**Degree of spin polarisation near the Fermi level, net spin moment per atom and density of states near the Fermi level of crystals that contain carbon**

Data: degree of spin polarisation near the Fermi level, net spin moment per atom and density of states near the Fermi level of 6 crystals that contain carbon, each value calculated in VASP with PBE.

```
crystal   structure  degree of spin polarisation (%)  net moment per atom (μB)  DOS within 0.2 eV of the Fermi level (states/eV per atom)
SrFeCO2      P4/mmm                             2.82                       0.3                                                      0.354
TiV3SnC3       P3m1                            12.91                       0.2                                                      0.824
V2Si3C5        P3m1                            14.77                       0.0                                                      0.403
FeCoC2       Pmc2_1                            21.67                       0.7                                                      0.554
Gd3ZnC        Pm-3m                            23.97                       4.5                                                      0.723
Cr2CN        P4/mmm                            35.57                       0.9                                                      0.727
```

Crystals with a higher degree of spin polarisation near the Fermi level mostly have a larger net spin moment per atom as well. An exception: V2Si3C5, with a higher degree of spin polarisation near the Fermi level than SrFeCO2 (14.77 % against 2.82 %), has a net spin moment per atom of 0.0 μB, which is smaller than the 0.3 μB of SrFeCO2. The degree of spin polarisation near the Fermi level ranges from 2.82 % for SrFeCO2 to 35.57 % for Cr2CN.